# Results on work function, density of states near the Fermi level and mean nearest-neighbour distance for films with (001) faces

The following table gives calculated values for 14 films with (001) faces. The work function, density of states near the Fermi level and mean nearest-neighbour distance were computed with r2SCAN+SOC, and all runs were performed with the unnamed plane-wave code.

```
crystal        crystal structure                     film  work function (eV)  DOS within 0.2 eV of the Fermi level (states/eV per atom)  mean nearest-neighbour distance (Å)
Hf2TiCN2(001)             I4/mmm                   13.7 Å                2.25                                                       0.28                               2.1822
ZrN(001)               rock salt                   13.7 Å                2.12                                                       0.30                               2.2365
Pd(001)                      fcc                   13.7 Å                5.09                                                       1.98                               2.7529
Cu3Sn(001)                  Pmmn                   14.3 Å                4.57                                                       0.35                               2.5919
AlAuHg(001)                    –   9 Å, Hg at the surface                4.68                                                       0.37                               2.8063
CaRu4Sn6(001)              I-42m                    9.8 Å                4.69                                                       0.72                               2.6692
Nb(001)                      bcc                   14.7 Å                3.54                                                       1.06                               2.8024
Pt(001)                      fcc                    9.9 Å                5.67                                                       1.58                               2.7539
Nb2W(001)                 I4/mmm                    9.7 Å                3.83                                                       1.20                               2.7468
AlAu2(001)                     –   9 Å, Au at the surface                4.78                                                       0.33                               2.7129
YTa(001)                       –  10 Å, Ta at the surface                4.11                                                       1.04                               3.1266
Y(001)                         –   10 Å, Y at the surface                2.73                                                       2.30                               3.4739
HfTa2C3(001)              I4/mmm                   13.5 Å                3.60                                                       0.30                               2.1922
ThB12(001)                 Fm-3m                    7.6 Å                4.98                                                       0.38                               1.7628
```

The mean nearest-neighbour distance ranges from 1.7628 Å for ThB12(001) to 3.4739 Å for Y(001). On the whole, mean nearest-neighbour distance and density of states near the Fermi level move in the same direction across the table, although individual crystals depart from this. AlAuHg(001) and Nb2W(001) form an exception: the larger mean nearest-neighbour distance belongs to AlAuHg(001) (2.8063 Å, compared with 2.7468 Å), whereas its density of states near the Fermi level (0.37 states/eV per atom) is lower than that of Nb2W(001) (1.20 states/eV per atom). An almost identical mean nearest-neighbour distance, 2.7529 Å for Pd(001) and 2.7129 Å for AlAu2(001), does not lead to a similar density of states near the Fermi level. The values are 1.98 states/eV per atom and 0.33 states/eV per atom.